This record gives calculated bulk modulus and shear modulus for 9 crystals of three elements. The calculations were run in MACE with MACE-MPA-0. Unlike the other columns, the mean atomic mass came directly from the composition.

```
crystal,structure,bulk modulus (GPa),shear modulus (GPa),mean atomic mass (u)
Ag8SbAs3,Amm2,73.3,11.6,101
Cd5TeSe4,I-4m2,38.1,12.9,101
SrWS4,I4_1/a,39.6,15.3,67
AlIn3O6,Cm,109.7,44.5,47
ZnFe6Ge,P2/m,147.9,46.4,59
NbRu3O8,R-3,261.9,83.0,44
MgWN2,P6_3/mmc,158.9,86.1,59
AlInIr6,P4/mmm,265.4,103.9,162
Lu2Si2O7,Fd-3m,224.0,119.8,47
```

Crystals with a higher shear modulus generally had a higher bulk modulus as well. Cd5TeSe4 and Ag8SbAs3 went against this trend. Cd5TeSe4 had the higher shear modulus of the two (12.9 GPa against 11.6 GPa), yet its bulk modulus was lower: 38.1 GPa against 73.3 GPa. A mean shear modulus of 82.4 GPa was found for the 3 crystals that contain oxygen, compared with 46.0 GPa for the remainder. The highest shear modulus in the table belonged to Lu2Si2O7, at 119.8 GPa, and the lowest to Ag8SbAs3, at 11.6 GPa.